### Computed band gap, effective hole mass and effective electron mass for a set of crystals of three elements

Calculations with LDA in SIESTA 5.4.2 supply the band gap, effective hole mass and effective electron mass of the 19 crystals of three elements shown below. These calculations start from structures that had been relaxed with r2SCAN. The mean atomic mass is not a result of the calculations. It follows directly from the chemical formula.

```
crystal           band gap (eV)  hole mass (mₑ)  mean atomic mass (u)  electron mass (mₑ)
Cd6Te5Se (Cm)              0.37             0.1                   116               0.041
GaIn4P5 (Imm2)             0.63             0.1                    68               0.052
Al5SbAs4 (Imm2)            0.90             0.3                    56               0.320
Ga3InN4 (Cm)               1.06             0.3                    48               0.123
Zn2SeS (Cm)                1.67             0.4                    60               0.132
YGa2N3 (C2/c)              1.64             0.4                    45               0.172
Mg6Se5S (Cm)               2.63             0.6                    48               0.186
ZrSiC2 (P3m1)              0.82             1.1                    36               0.686
Zn2SiO4 (Pbam)             2.60             1.1                    32               0.292
Mg2Zn3O5 (Imm2)            1.57             1.2                    32               0.247
Mg2AsN3 (Cmc2_1)           2.71             1.3                    28               0.275
Li2SnO3 (Cmc2_1)           2.16             1.3                    30               0.454
AlGa3O6 (R3)               3.30             1.5                    33               0.276
ZrSnO4 (Pnc2)              2.91             2.3                    46               0.554
Sc3InO6 (Cm)               3.36             2.5                    35               0.637
Rb3LiO2 (Pn-3m)            0.99             2.8                    49               0.377
Cd2HgF6 (P-3m1)            1.89             3.0                    60               0.352
Na2SeO4 (Cmcm)             3.25             3.0                    27               0.517
Sn2Bi2O7 (Fd-3m)           2.72             3.4                    70               0.400
```

The values of effective electron mass lie between 0.041 mₑ, found for Cd6Te5Se, and 0.686 mₑ, found for ZrSiC2. Crystals with a larger effective hole mass tend, on the whole, to have a larger effective electron mass as well.

The tendency does not hold for Cd2HgF6 and ZrSiC2. With an effective hole mass of 3.0 mₑ, Cd2HgF6 lies above ZrSiC2 at 1.1 mₑ, yet the effective electron mass of Cd2HgF6 is smaller, with 0.352 mₑ against 0.686 mₑ. A mean effective electron mass of 0.156 mₑ is found for the 4 crystals that contain gallium, and one of 0.365 mₑ for all other crystals in the table.